# Formation energies of crystals of space group C2/m that contain silver: calculated values

The table lists the formation energies of 8 crystals of space group C2/m that contain silver, which I calculated with PBEsol in VASP 6.6.1. The mean atomic mass is not a calculated result but follows from the formula.

| crystal | mean atomic mass (u) | formation energy (eV/atom) |
|---|---|---|
| Ag3W5 | 155.35 | 0.63 |
| In2AgAu3 | 154.74 | -0.07 |
| Cs2AgAuO2 | 100.44 | -0.83 |
| In2NiAg | 99.05 | -0.09 |
| K4AlAgSn2 | 66.08 | -0.15 |
| Na4AlAgSn2 | 58.03 | -0.14 |
| Li4AlAgSn2 | 50.00 | -0.27 |
| AlCo2AgO4 | 39.59 | -1.05 |

The formation energy and the mean atomic mass tend to go together: a higher formation energy mostly comes with a higher mean atomic mass. An exception to this tendency: Na4AlAgSn2 has a formation energy of -0.14 eV/atom, above the -0.83 eV/atom of Cs2AgAuO2, but its mean atomic mass (58.03 u) is lower than that of Cs2AgAuO2 (100.44 u). I find no consistent direction for the formation energy along Li4AlAgSn2 -0.27 eV/atom, Na4AlAgSn2 -0.14 eV/atom, K4AlAgSn2 -0.15 eV/atom, a series in which one element moves down its group.